# Calculated shear modulus, bulk modulus, density and volume per atom for crystals with the rock-salt structure

This table collects calculated shear modulus, bulk modulus, density and volume per atom for 13 crystals with the rock-salt structure. The method throughout is revTPSS, and the program is VASP.

```
crystal,shear modulus (GPa),bulk modulus (GPa),density (g/cm³),volume per atom (Å³)
HfN,164,285,13.931,11.5
InN,104,178,8.364,12.8
PbSe,28,53,8.199,29.0
PbTe,25,43,8.138,34.2
ScBi,33,64,7.915,26.6
PbS,31,59,7.563,26.3
ZrN,154,261,7.263,12.0
InAs,27,73,6.939,22.7
YSb,38,62,5.976,29.3
YAs,55,79,5.588,24.3
ScSb,38,70,5.559,24.9
ScN,166,207,4.255,11.5
RbF,14,28,3.766,23.0
```

The shear modulus ranges from 14 GPa for RbF to 166 GPa for ScN. As a rule, crystals with a higher shear modulus also have a higher bulk modulus, though the tendency is not strict. Compare YSb with InAs: the shear modulus of YSb is higher (38 GPa against 27 GPa), while its bulk modulus is lower (62 GPa against 73 GPa). This runs against the tendency. Consider PbS 31 GPa, PbSe 28 GPa, PbTe 25 GPa. Here one element moves down its group while the rest stay the same, and the shear modulus decreases each time.